# Crystals that contain calcium: minimum direct gap and density

This table covers 7 crystals that contain calcium. For each crystal it gives minimum direct gap and density. The values come from r2SCAN+rVV10+SOC calculations run in the unnamed plane-wave code.

```
crystal	structure	minimum direct gap (eV)	density (g/cm³)
CaTiF6	Fm-3m	5.385	2.42
CaSiF6	Fm-3m	8.202	2.51
CaZrF6	Fm-3m	7.676	2.64
CaSnF6	Fm-3m	6.644	3.06
CaTiO3	P4mm	3.247	3.90
CaCdPF	P4/nmm	1.650	4.63
CaSnO3	R-3	4.102	5.18
```

- The density is highest for CaSnO3 (5.18 g/cm³) and lowest for CaTiF6 (2.42 g/cm³).
- The data show an inverse tendency. A higher density generally comes with a smaller minimum direct gap.
- CaZrF6 and CaTiF6 are an example of an exception. Although the density of CaZrF6 is higher, at 2.64 g/cm³ against 2.42 g/cm³, its minimum direct gap is larger, at 7.676 eV against 5.385 eV.